Gap between filled and empty levels and change in volume per atom of point defects in crystals that contain niobium

Table below has 16 point defects in crystals that contain niobium. Columns: gap between filled and empty levels and change in volume per atom. All values calculated with HSE06 in the unnamed code.

| crystal | crystal structure | defect | gap between filled and empty levels (eV) | change in volume (%) |
|---|---|---|---|---|
| Mg3Nb6O11 | P-3m1 | As-doped, cell of 40 atoms | 0.000 | 3.5 |
| NbAlO4 | C2/m | Sn-doped, cell of 36 atoms | 1.399 | 3.3 |
| Ba2LaNbO6 | C2/m | S-doped, cell of 40 atoms | 4.195 | 2.9 |
| LiNbO2 | P6_3/mmc | 2.78% Se | 2.366 | 2.4 |
| Ba3Nb2O8 | R-3m | 3.12% S | 5.320 | 2.3 |
| NbGaO4 | C2/m | 16.7% Zn | 1.788 | 1.3 |
| La3NbO7 | Pnma | Sr-doped, cell of 44 atoms | 1.852 | 0.8 |
| Ca2Nb2O7 | Fd-3m | Bi-doped, cell of 44 atoms | 0.000 | 0.6 |
| LaNbO4 | I4_1/a | 12.5% Hf | 0.000 | 0.2 |
| HfNb3O6 | R-3 | Zr-doped, cell of 40 atoms | 2.006 | 0.1 |
| NbInO4 | P2/c | Zn-doped, cell of 24 atoms | 0.312 | −0.7 |
| KNbO3 | Amm2 | Na-doped, cell of 30 atoms | 3.611 | −0.8 |
| LiNbO3 | R3c | V-doped, cell of 40 atoms | 4.549 | −1.1 |
| Nb2O5 | C2/c | 12.5% V | 3.807 | −1.5 |
| Nb2FePtSn2 | I-42d | P-doped, cell of 24 atoms | 0.000 | −1.9 |
| NbTl3S4 | I-43m | 16.7% Hg | 0.000 | −3.3 |

Gap between filled and empty levels and change in volume per atom do not follow each other here in any clear way.